## Calculated minimum direct gaps of crystals of three elements

Listed are 17 crystals of three elements together with their minimum direct gaps. The numbers come from calculations with HSE06@PBE, run in GPAW 26.7.0. Be aware that the structures were not relaxed with the same method. The relaxation was done earlier with r2SCAN+rVV10. No calculation is behind the mean atomic mass. It is fixed by the composition given in the formula.

| crystal | structure | mean atomic mass (u) | minimum direct gap (eV) |
|---|---|---|---|
| HgPbSe2 | Cm | 141 | 1.5 |
| W2MoTe6 | P3m1 | 137 | 1.4 |
| PbPTe3 | R-3 | 124 | 1.5 |
| Mo4Te5S3 | Cm | 93 | 0.7 |
| Ge3PbSe4 | Pm | 93 | 1.4 |
| WMo3Se8 | Pmm2 | 92 | 1.6 |
| Pb3TeO6 | Cmcm | 85 | 2.2 |
| Hg2MoO4 | C2/c | 80 | 2.7 |
| ZnPbO2 | P4mm | 76 | 2.0 |
| Pb3SO6 | Cmcm | 75 | 3.9 |
| W2MoS6 | P3m1 | 73 | 2.1 |
| SnPbF4 | P4/nmm | 67 | 4.3 |
| ZnSn3O4 | P4mm | 61 | 2.3 |
| GeSnO2 | P4mm | 56 | 2.5 |
| Zn3GeO4 | R3m | 42 | 1.7 |
| InBN2 | Aem2 | 38 | 3.1 |
| AlB2N3 | Fmm2 | 15 | 4.9 |

The largest minimum direct gap in the table belongs to AlB2N3, at 4.9 eV. At the other end, Mo4Te5S3 has the smallest minimum direct gap, at 0.7 eV. As a rough rule in this set, the higher the mean atomic mass, the smaller the minimum direct gap, with some pairs breaking the pattern.

There are exceptions, Hg2MoO4 among them. Its mean atomic mass (80 u) is higher than that of Zn3GeO4 (42 u), while its minimum direct gap (2.7 eV) is larger than that of Zn3GeO4 (1.7 eV). If you separate out the 4 crystals that contain tellurium, their mean minimum direct gap comes to 1.4 eV. The remaining crystals have a mean of 2.6 eV.